## Table of maximum shift of a host atom, defect formation energy and outward shift of the neighbours for point defects in crystals that contain gallium

The table lists the maximum shift of a host atom, defect formation energy and outward shift of the neighbours of 13 point defects in crystals that contain gallium, calculated with SevenNet-l3i5 in SevenNet.

```
crystal      crystal structure                                                      defect  max. shift of a host atom (Å)  defect formation energy (eV)  mean outward shift of neighbours (Å)
AlGa3In2Sb6                 Cm           In-on-Sb antisite (site 1 of 6), cell of 24 atoms                          0.025                          0.68                                 0.015
ScGa2InO6                   R3                         Sc-on-In antisite, cell of 40 atoms                          0.072                         -4.80                                -0.056
Ga2AsP                   P-4m2                          P-on-As antisite, cell of 32 atoms                          0.076                         -0.12                                -0.076
Al3Ga2As2P3                 Cm  As-on-Ga antisite (next to 2 As and 2 P), cell of 30 atoms                          0.092                          1.37                                 0.046
GaInTe2                   P2/m           In-on-Ga antisite (site 1 of 2), cell of 24 atoms                          0.111                         -0.16                                 0.050
Al2GaInP4                  R3m  Ga-on-P antisite (next to 3 Al and 1 Ga), cell of 32 atoms                          0.125                          2.21                                 0.111
GaIn3N4                   P3m1                   N vacancy (site 2 of 4), cell of 31 atoms                          0.139                          1.76                                -0.118
LaGa3Pd2                P6/mmm                         Pd-on-Ga antisite, cell of 36 atoms                          0.144                         -0.26                                 0.014
GaAlP2                     R3m  Al-on-P antisite (next to 1 Al and 3 Ga), cell of 28 atoms                          0.163                          2.30                                 0.138
AlGaO3                      Cm                  O vacancy (next to 3 Al), cell of 29 atoms                          0.288                          7.00                                -0.070
AlGa5Se6                     –    Se-on-Ga antisite (site 3 of 3), sheet, cell of 36 atoms                          0.322                          2.26                                 0.142
MgGa2O4                   Imma         O vacancy (next to 3 Ga and 1 Mg), cell of 27 atoms                          0.368                          5.12                                -0.028
Al5GaP6                     Cm                   P vacancy (site 3 of 6), cell of 47 atoms                          0.416                          4.02                                -0.275
```

The P vacancy in Al5GaP6 has the largest maximum shift of a host atom in the table, 0.416 Å, and the In-on-Sb antisite in AlGa3In2Sb6 the smallest, 0.025 Å. On the whole, the defect formation energy is higher where the maximum shift of a host atom is larger. The tendency does not hold for the Pd-on-Ga antisite in LaGa3Pd2 and the As-on-Ga antisite in Al3Ga2As2P3: the Pd-on-Ga antisite in LaGa3Pd2 has the larger maximum shift of a host atom, 0.144 Å against 0.092 Å, but a lower defect formation energy, -0.26 eV against 1.37 eV. Compare the In-on-Ga antisite in GaInTe2 and the In-on-Sb antisite in AlGa3In2Sb6 as well. The maximum shift of a host atom of the In-on-Ga antisite in GaInTe2 (0.111 Å) is larger than that of the In-on-Sb antisite in AlGa3In2Sb6 (0.025 Å), while the defect formation energy of the In-on-Ga antisite in GaInTe2 is lower, with -0.16 eV against 0.68 eV. A mean maximum shift of a host atom of 0.094 Å is found for the 5 crystals that contain indium, and one of 0.234 Å for the others. For the defect energies, atoms are taken from or given to the pure elements, and the defects carry no charge.